Bulk modulus, formation energy, maximum zone-centre phonon frequency without LO shift and lattice parameter a of crystals of space group Pmmm that contain silicon

For 7 crystals of space group Pmmm that contain silicon, the bulk modulus, formation energy, maximum zone-centre phonon frequency without LO shift and lattice parameter a were calculated with PBEsol. The program used was the unnamed code. The table below shows the results.

| crystal | bulk modulus (GPa) | formation energy (eV/atom) | max. phonon at Γ, no LO shift (cm⁻¹) | a (Å) |
|---|---|---|---|---|
| Ti8Si7Ge | 141.7 | −0.610 | 383.27 | 3.6183 |
| Ti3MoSi4 | 157.9 | −0.514 | 407.23 | 3.4915 |
| TiPdSi2 | 163.8 | −0.609 | 357.88 | 3.4959 |
| TiPtSi2 | 176.9 | −0.661 | 375.58 | 3.4889 |
| Ta2SiGe | 184.5 | −0.204 | 360.12 | 3.5259 |
| Co2NiRuSi8 | 187.4 | −0.505 | 415.58 | 3.7773 |
| TiIrSi2 | 203.6 | −0.610 | 404.15 | 3.4997 |

The bulk modulus is highest for TiIrSi2, at 203.6 GPa, and lowest for Ti8Si7Ge, at 141.7 GPa. Knowing the bulk modulus of a crystal in this table does not tell us much about its lattice parameter a.